Below are 8 crystals that contain magnesium with their volume per atom and Fermi velocity, all computed with PBE using VASP.

```
crystal   structure  volume per atom (Å³)  mean Fermi velocity (×10⁵ m/s)
MgRuN2          R3m                 12.47                           1.787
MgZr3    Cu3Au type                 22.42                           2.200
MgGeAs2        P3m1                 26.16                           2.557
MgSnTeC         R3m                 23.40                           2.917
Li2MgHg     Heusler                 18.00                           9.872
MgAu      NiAs type                 21.28                          10.214
MgCd3    Cu3Au type                 22.11                          11.906
MgIn3        I4/mmm                 25.45                          12.201
```

No crystal in the table exceeds MgIn3 in Fermi velocity (12.201 ×10⁵ m/s), and none falls below MgRuN2 (1.787 ×10⁵ m/s). A plot of Fermi velocity against volume per atom for these crystals would show scatter rather than a trend. Although MgZr3 and MgCd3 almost match in volume per atom, at 22.42 Å³ and 22.11 Å³, their Fermi velocities differ clearly, at 2.200 ×10⁵ m/s and 11.906 ×10⁵ m/s.

PBE usually gives volumes slightly larger than measured, and so densities slightly too low.